**Density of states near the Fermi level and maximum shift of a host atom of point defects in crystals that contain silicon**

For each of 10 point defects in crystals that contain silicon, the table gives density of states near the Fermi level and maximum shift of a host atom. These are PBE results obtained with Quantum ESPRESSO.

| crystal | crystal structure | defect | DOS within 0.4 eV of the Fermi level (states/eV per atom) | max. shift of a host atom (Å) |
|---|---|---|---|---|
| TaSiC2 | P3m1 | C vacancy (site 6 of 6), cell of 35 atoms | 0.34 | 0.59 |
| Si2Ge3C3 | P3m1 | Si vacancy (site 2 of 2), cell of 31 atoms | 0.14 | 0.44 |
| SiSn | R3m | Si vacancy (next to 1 Si and 3 Sn), cell of 31 atoms | 0.21 | 0.33 |
| Si2Ge3Pb | P3m1 | Ge-on-Pb antisite, cell of 24 atoms | 0.14 | 0.23 |
| NbSiC2 | P6_3mc | Si-on-Nb antisite, cell of 32 atoms | 0.38 | 0.20 |
| BaIn4Si3 | P4/mmm | Si vacancy (5-fold site), cell of 31 atoms | 0.48 | 0.16 |
| CaAl2Si2 | P-3m1 | Al-on-Ca antisite, +1% biaxial strain in the (0001) plane, cell of 30 atoms | 0.20 | 0.14 |
| Ti3NbSi4 | Pmmm | Nb vacancy, cell of 31 atoms | 0.65 | 0.10 |
| PdPtSi | half-Heusler | Si interstitial, cell of 25 atoms | 0.50 | 0.07 |
| Mo3Si | Pm-3n | Si vacancy, cell of 31 atoms | 0.50 | 0.03 |

The largest maximum shift of a host atom belongs to the C vacancy in TaSiC2, at 0.59 Å. The smallest belongs to the Si vacancy in Mo3Si, at 0.03 Å. Crystals with a higher density of states near the Fermi level mostly have a smaller maximum shift of a host atom. The tendency does not hold for the C vacancy in TaSiC2 and the Ge-on-Pb antisite in Si2Ge3Pb. Although the density of states near the Fermi level of the C vacancy in TaSiC2 (0.34 states/eV per atom) is higher than that of the Ge-on-Pb antisite in Si2Ge3Pb (0.14 states/eV per atom), its maximum shift of a host atom (0.59 Å) is larger than that of the Ge-on-Pb antisite in Si2Ge3Pb (0.23 Å).